# Computed minimum optical phonon frequency, static permittivity and volume per atom of crystals of space group I-4

PBE calculations in the unnamed code supplied the minimum optical phonon frequency, static permittivity and volume per atom of the 11 crystals of space group I-4 in the following table.

```
crystal,min. optical phonon at Γ (cm⁻¹),static relative permittivity,volume per atom (Å³)
BPO4,217.99,4.99,11.0
Li2CdSiS4,87.52,7.94,21.3
Li2CdSiSe4,56.83,8.68,24.9
Ga2CdS4,79.16,9.54,23.6
Li2CdSiTe4,39.51,9.56,31.7
Si5GeN8,219.67,9.83,10.1
AlCuSiSe4,72.65,10.19,23.3
HfSi5N8,73.73,11.92,10.7
ZnHgSiS4,47.54,12.39,23.4
ZrSi5N8,75.54,13.02,10.7
YPS4,64.47,13.60,24.6
```

On the whole, the minimum optical phonon frequency is lower where the volume per atom is larger. An exception is Li2CdSiS4: its volume per atom is larger than that of HfSi5N8 (21.3 Å³ against 10.7 Å³), yet its minimum optical phonon frequency is higher (87.52 cm⁻¹ against 73.73 cm⁻¹). Down the group the minimum optical phonon frequency falls at each step: Li2CdSiS4 87.52 cm⁻¹, Li2CdSiSe4 56.83 cm⁻¹, Li2CdSiTe4 39.51 cm⁻¹.